### Net spin moment per atom and degree of spin polarisation near the Fermi level across crystals of space group P-6m2

Here are calculated net spin moment per atom and degree of spin polarisation near the Fermi level for 12 crystals of space group P-6m2. The calculations were done with r2SCAN in VASP 6.6.1. Structure relaxation was done earlier with rev-vdW-DF2, and I kept those structures here. Mean atomic masses are not from the calculations but from the formulas.

```
crystal    net moment per atom (μB)  degree of spin polarisation (%)  mean atomic mass (u)
MnTeS                         0.960                             39.7                    72
VWTe2S2                       0.168                             81.0                    92
ReMoTe4                       0.163                             77.7                   132
CrSbI                         1.125                             73.7                   100
VMnBr2N2                      0.968                             72.2                    49
ReMoSe4                       0.167                             90.1                   100
ReWSe4                        0.166                             87.0                   114
CrPI                          1.000                            100.0                    70
MoPI                          0.321                             45.1                    85
ReWTe4                        0.158                             78.1                   147
VReTe2Se2                     0.266                             16.0                   108
TiReTe4                       0.128                             31.2                   124
```

Crystals with a higher mean atomic mass mostly have a smaller net spin moment per atom, though not in every case. One exception is CrSbI: its mean atomic mass is higher than that of MnTeS (100 u against 72 u), yet its net spin moment per atom is larger (1.125 μB against 0.960 μB). Net spin moment per atom ranges from 0.128 μB for TiReTe4 up to 1.125 μB for CrSbI. The 6 crystals that contain rhenium have a mean net spin moment per atom of 0.175 μB. The others average 0.757 μB. These calculations say nothing about whether every crystal listed here can actually be made, and some are known only on paper.